## Crystals that contain selenium: density, effective hole mass and mean nearest-neighbour distance

Below are density, effective hole mass and mean nearest-neighbour distance for 12 crystals that contain selenium. Every value is a calculated result. The calculations used LDA and were run in CP2K 2026.2.

\begin{tabular}{lrrrr}
\hline
crystal & structure & density (g/cm³) & hole mass (mₑ) & mean nearest-neighbour distance (Å) \\
\hline
Pb7Bi4Se13 & C2/m & 8.315 & 1.11 & 2.8610 \\
Mo3Se5S & Cm & 6.872 & 0.82 & 2.4535 \\
MoSeS & P6\_3mc & 6.292 & 0.75 & 2.4287 \\
Mg7HgSe2S6 & Cm & 3.179 & 0.60 & 2.4608 \\
Na2CdSe2 & Ibam & 4.324 & 0.38 & 2.7146 \\
Al4Te2SeS & P3 & 3.781 & 0.34 & 2.4835 \\
Al2TeSe & P3m1 & 4.021 & 0.31 & 2.5316 \\
MgZn2CdSe3S & Cm & 4.761 & 0.28 & 2.4081 \\
Sc2Te2Se & R3m & 5.339 & 0.23 & 2.7432 \\
Zn2TeSe & I-42d & 5.727 & 0.22 & 2.4756 \\
Zn4Te3Se & P-43m & 5.795 & 0.18 & 2.5148 \\
Ge2SnTe2Se & P1 & 6.295 & 0.09 & 2.7156 \\
\hline
\end{tabular}

For Pb7Bi4Se13, the effective hole mass is 1.11 mₑ. No other crystal in the table reaches this value. At the other end, Ge2SnTe2Se has the smallest effective hole mass, 0.09 mₑ. The mean nearest-neighbour distance does not follow the effective hole mass in any clear way here. Of the crystals in the table, 6 contain tellurium. Their mean effective hole mass is 0.23 mₑ. For the rest the mean is 0.66 mₑ.

LDA usually gives volumes slightly smaller than measured ones. The densities are therefore slightly too high. Not all of these crystals are known to be makeable. Some exist only on paper, and calculations of this kind do not settle the question.